## Table of mean nearest-neighbour distance and band gap for sheets that contain tellurium

The table below gives the mean nearest-neighbour distance and band gap of 7 sheets that contain tellurium, which I calculated with r2SCAN in GPAW.

| crystal | mean nearest-neighbour distance (Å) | band gap (eV) |
|---|---|---|
| Ga6Te3Se2S | 2.49 | 1.7 |
| CuTe | 2.59 | 0.0 |
| InSbTeSe2 | 2.82 | 0.8 |
| Pt4Te4Se3S | 2.56 | 1.1 |
| HfSnTe2Se2 | 2.74 | 0.0 |
| Al4GaInTe3Se3 | 2.52 | 2.2 |
| Sn3TeSe4S | 2.69 | 0.4 |

Where the band gap is larger, the mean nearest-neighbour distance tends to be smaller. InSbTeSe2 goes against this. Its band gap is larger than that of CuTe (0.8 eV against 0.0 eV), yet its mean nearest-neighbour distance is larger (2.82 Å against 2.59 Å). I find the largest value of mean nearest-neighbour distance for InSbTeSe2, 2.82 Å, and the smallest for Ga6Te3Se2S, 2.49 Å.